### Calculated mean nearest-neighbour distance, bulk modulus, shear modulus and Poisson's ratio of crystals of two elements

Included here are 13 crystals of two elements, each with its mean nearest-neighbour distance, bulk modulus, shear modulus and Poisson's ratio. The calculations were carried out in VASP at the rev-vdW-DF2 level.

```
crystal   structure  mean nearest-neighbour distance (Å)  bulk modulus (GPa)  shear modulus (GPa)  Poisson's ratio
SiC        wurtzite                               1.8900                 216                185.9             0.17
WO3          P6/mmm                               1.9136                 182                112.4             0.24
ScN       rock salt                               2.2468                 209                163.9             0.19
GeS2       P4_2/nmc                               2.2576                  33                 18.3             0.26
AlP           P-6m2                               2.3011                  51                  7.6             0.43
TiS2         P6_3mc                               2.4195                  39                 22.8             0.26
TaSe2     CdI2 type                               2.6058                  43                 30.9             0.21
CuTe           Pmmn                               2.6065                  29                 15.9             0.27
HgCl2          R-3m                               2.7084                  22                  4.1             0.41
TiTe2     CdI2 type                               2.7671                  35                 23.1             0.23
YGa3     Cu3Au type                               3.0057                  70                 39.0             0.26
Sb2Te3         R-3m                               3.0605                  35                 21.6             0.24
TlI            Cmcm                               3.3412                  16                  7.4             0.30
```

TlI has the largest mean nearest-neighbour distance of all entries, at 3.3412 Å. At the other end is SiC, with 1.8900 Å. Sorting the table by mean nearest-neighbour distance shows that the bulk modulus is mostly lower where the mean nearest-neighbour distance is larger, though not in every case.

One counter-example is YGa3, whose mean nearest-neighbour distance of 3.0057 Å is larger than the 2.2576 Å of GeS2. Even so, its bulk modulus is higher, at 70 GPa compared with 33 GPa. Although their mean nearest-neighbour distance is almost identical, 2.2468 Å for ScN and 2.2576 Å for GeS2, the two differ markedly in bulk modulus: 209 GPa against 33 GPa.